Here we look at 13 crystals of four elements. For each one, the longitudinal speed of sound, elastic constant C11 and estimated Vickers hardness were computed with PET-MAD-S 1.6+D3(BJ), using UPET 0.3.1, and the results are collected in the table.

\begin{tabular}{lrrrr}
\hline
crystal & structure & longitudinal speed of sound (km/s) & C11 (GPa) & estimated Vickers hardness (GPa) \\
\hline
In3SbAsP & P3m1 & 4.00 & 90 & 4 \\
In4SbAsP2 & P-4m2 & 4.17 & 97 & 4 \\
GaIn2SbP2 & P3m1 & 4.42 & 103 & 4 \\
Ga4SbAsP2 & I-4 & 5.01 & 107 & 6 \\
AlInAsP & P3m1 & 5.12 & 115 & 5 \\
Al3GaSbAs3 & R3m & 5.10 & 117 & 5 \\
Ga3SbAsP & P3m1 & 4.74 & 119 & 6 \\
Al2InAsP2 & P3m1 & 5.74 & 130 & 6 \\
Al2InP2N & P3m1 & 6.30 & 131 & 6 \\
Al4GaAsP4 & R3m & 6.84 & 151 & 7 \\
Al2BAsP2 & P3m1 & 7.41 & 162 & 9 \\
Al2BAsP2 & I-4m2 & 7.53 & 176 & 9 \\
Al2BP2N & P3m1 & 8.84 & 211 & 11 \\
\hline
\end{tabular}

For elastic constant C11, the table runs from 90 GPa for In3SbAsP up to 211 GPa for Al2BP2N. There is a tendency here, though not a strict law. A higher elastic constant C11 generally goes with a higher longitudinal speed of sound. The trend breaks for Ga3SbAsP and AlInAsP: Ga3SbAsP has a higher elastic constant C11 (119 GPa, against 115 GPa for AlInAsP), but the longitudinal speed of sound of Ga3SbAsP is lower, at 4.74 km/s against 5.12 km/s.